### Calculated maximum zone-centre phonon frequency without LO shift, band gap, density and minimum optical phonon frequency for a set of crystals of two elements

Below are r2SCAN+D3(BJ) values of maximum zone-centre phonon frequency without LO shift, band gap, density and minimum optical phonon frequency for 8 crystals of two elements, obtained with VASP.

```
crystal,structure,"max. phonon at Γ, no LO shift (cm⁻¹)",band gap (eV),density (g/cm³),min. optical phonon at Γ (cm⁻¹)
As2O3,Fd-3m,796.3,4.54,4.0,83.03
Sb2O3,Fd-3m,730.4,3.40,5.7,62.11
In2S3,Cmc2_1,361.2,1.76,4.5,39.43
BP,wurtzite,827.0,1.15,3.0,224.05
PtSe2,CdI2 type,228.2,0.00,9.3,176.20
SnO,P4/nmm,478.6,0.00,6.5,116.82
NiS2,CdI2 type,362.0,0.00,4.4,248.60
ZrTe2,R-3m,224.7,0.00,6.1,15.42
```

Density and maximum zone-centre phonon frequency without LO shift tend to move in opposite directions across the table. An exception is Sb2O3: its density is higher than that of NiS2 (5.7 g/cm³ against 4.4 g/cm³), yet its maximum zone-centre phonon frequency without LO shift is higher (730.4 cm⁻¹ against 362.0 cm⁻¹). The density ranges from 3.0 g/cm³ for BP to 9.3 g/cm³ for PtSe2.